Table: minimum direct gap, effective hole mass and Poisson's ratio for crystals of three elements

The table below gives the minimum direct gap, effective hole mass and Poisson's ratio of 17 crystals of three elements, all calculated with r2SCAN+rVV10 in the unnamed code.

| crystal | minimum direct gap (eV) | hole mass (mₑ) | Poisson's ratio |
|---|---|---|---|
| NbAlO4 (Pbcn) | 3.32 | 1.5 | 0.292 |
| PbSeO3 (P2_1/m) | 3.47 | 2.3 | 0.324 |
| Al3As2P (P3m1) | 2.76 | 0.3 | 0.261 |
| Zn2TeSe (P3m1) | 1.00 | 0.3 | 0.304 |
| AgAu3O2 (R-3m) | 1.36 | 0.4 | 0.463 |
| Ga2TeSe (P6_3mc) | 0.89 | 0.3 | 0.241 |
| W4Te5S3 (Cm) | 1.16 | 1.5 | 0.207 |
| Cu3AgO2 (R-3m) | 1.00 | 0.5 | 0.452 |
| Sc4GeTe7 (P-3m1) | 1.20 | 0.4 | 0.236 |
| ZrPdS4 (P2/m) | 0.69 | 0.6 | 0.258 |
| In2AsP (P3m1) | 0.49 | 0.1 | 0.297 |
| W3MoO8 (P-6m2) | 1.37 | 0.5 | 0.262 |
| ScTaO4 (Pnc2) | 4.14 | 2.8 | 0.316 |
| Al3As2P (Imm2) | 1.89 | 0.3 | 0.261 |
| Sb2Te2S (R3m) | 0.84 | 0.6 | 0.339 |
| WMo3S8 (P-6m2) | 1.60 | 0.8 | 0.218 |
| Al4As3P (Amm2) | 1.71 | 0.3 | 0.260 |

In this table the Poisson's ratio and the effective hole mass show no clear relation. The Poisson's ratio of NbAlO4 is 0.292, that of In2AsP 0.297, almost equal. Their effective hole masses differ clearly, 1.5 mₑ against 0.1 mₑ.